Exercise: volume per atom, minimum direct gap and formation energy of crystals that contain antimony

Each row of the table is one of 12 crystals that contain antimony. The columns give volume per atom, minimum direct gap and formation energy, calculated with PBEsol and the unnamed program.

```
crystal      structure  volume per atom (Å³)  minimum direct gap (eV)  formation energy (eV/atom)
TaSbO4            Cmmm                  13.4                      0.9                      -2.075
AlIn2SbP2         Imm2                  26.4                      0.3                      -0.186
NaSbTe2           P3m1                  38.2                      0.4                      -0.274
GaAlSb2         Pmn2_1                  28.8                      0.4                      -0.110
B3Sb2P            P3m1                  15.7                      1.0                       0.228
ScPb2SbO6         Amm2                  13.5                      1.1                      -1.850
K2TaSbO6         Fm-3m                  12.6                      2.7                      -2.182
MgSb2O6       P4_2/mnm                  11.3                      1.3                      -1.810
BaSrCa2Sb2O       I4mm                  28.2                      0.5                      -1.703
NaSb            P2_1/c                  29.1                      0.6                      -0.314
Al5InSb6          Pmm2                  30.0                      1.0                      -0.108
K2TaSbO6        P4/mmm                  12.6                      1.4                      -2.161
```

A tendency appears when we sort by the formation energy. As the formation energy becomes higher, the volume per atom mostly becomes larger. An example against the trend is B3Sb2P compared with NaSbTe2. With 0.228 eV/atom against -0.274 eV/atom, B3Sb2P has the higher formation energy. Its volume per atom, however, is smaller: 15.7 Å³ against 38.2 Å³. We find the same kind of exception for AlIn2SbP2 and NaSb. Here AlIn2SbP2 has the higher formation energy, -0.186 eV/atom compared with -0.314 eV/atom. Its volume per atom should then follow the tendency. Instead, the volume per atom of AlIn2SbP2 is smaller, at 26.4 Å³ compared with 29.1 Å³ for NaSb. For B3Sb2P the formation energy is 0.228 eV/atom, the highest value in the table. For K2TaSbO6 (Fm-3m) it is -2.182 eV/atom, the lowest value.